# Values of minimum direct gap, effective hole mass and mean nearest-neighbour distance calculated for crystals that contain hydrogen

We calculated the minimum direct gap, effective hole mass and mean nearest-neighbour distance of 7 crystals that contain hydrogen with PBE in GPAW and list the results below. The column of mean atomic mass is fixed by the composition and does not depend on the calculations.

```json
[
  {"crystal": "CaMgH4 (P2_1/m)", "mean atomic mass (u)": 11.4, "minimum direct gap (eV)": 3.15, "hole mass (mₑ)": 1.05, "mean nearest-neighbour distance (Å)": 2.0162},
  {"crystal": "NaAlH4 (I-4m2)", "mean atomic mass (u)": 9.0, "minimum direct gap (eV)": 2.25, "hole mass (mₑ)": 0.97, "mean nearest-neighbour distance (Å)": 1.7859},
  {"crystal": "KNaTe2H2 (Pm)", "mean atomic mass (u)": 53.2, "minimum direct gap (eV)": 2.17, "hole mass (mₑ)": 0.65, "mean nearest-neighbour distance (Å)": 2.1571},
  {"crystal": "NaCuTe2H2 (Pccm)", "mean atomic mass (u)": 57.3, "minimum direct gap (eV)": 1.34, "hole mass (mₑ)": 0.65, "mean nearest-neighbour distance (Å)": 2.0129},
  {"crystal": "SrAlGeH (P3m1)", "mean atomic mass (u)": 47.1, "minimum direct gap (eV)": 1.27, "hole mass (mₑ)": 0.23, "mean nearest-neighbour distance (Å)": 2.1368},
  {"crystal": "CaGaGeH (P3m1)", "mean atomic mass (u)": 45.9, "minimum direct gap (eV)": 0.81, "hole mass (mₑ)": 0.14, "mean nearest-neighbour distance (Å)": 2.1252},
  {"crystal": "SrGaSnH (P3m1)", "mean atomic mass (u)": 69.3, "minimum direct gap (eV)": 0.43, "hole mass (mₑ)": 0.05, "mean nearest-neighbour distance (Å)": 2.2195}
]
```

The smallest effective hole mass, 0.05 mₑ, belongs to SrGaSnH, and the largest, 1.05 mₑ, to CaMgH4. Crystals with a larger minimum direct gap tend to have a larger effective hole mass as well. Of the crystals listed, 3 contain sodium. Their effective hole mass averages 0.76 mₑ, that of the others 0.37 mₑ.